For 8 point defects in crystals that contain germanium we tabulate the maximum shift of a host atom and outward shift of the neighbours. These are computed results, obtained with PBE using VASP.

```
crystal,crystal structure,defect,max. shift of a host atom (Å),mean outward shift of neighbours (Å)
SiGe,Pmc2_1,"Ge-on-Si antisite (next to 3 Ge and 1 Si), cell of 24 atoms",0.05,0.045
Ge3N4,Fd-3m,"Ge vacancy (6-fold site), cell of 27 atoms",0.13,0.130
Zr2HfGeS8,P-42m,"Zr vacancy, cell of 23 atoms",0.21,0.077
Si2GeSnO8,Cmm2,"Sn-on-Si antisite (site 2 of 2), cell of 24 atoms",0.22,0.172
Zn2SiGeN4,Pc,"Ge-on-Zn antisite (site 1 of 2), cell of 32 atoms",0.30,0.150
Li2GeTeO6,R3,"Te vacancy, cell of 39 atoms",0.43,0.230
TiGeO4,P-42_1m,"Ge vacancy, cell of 23 atoms",0.50,0.171
SiGeSn2O8,Cmm2,"O vacancy (site 3 of 4), cell of 23 atoms",0.54,-0.148
```

The maximum shift of a host atom ranges from 0.05 Å for the Ge-on-Si antisite in SiGe up to 0.54 Å for the O vacancy in SiGeSn2O8. The outward shift of the neighbours and the maximum shift of a host atom show no obvious connection across these crystals.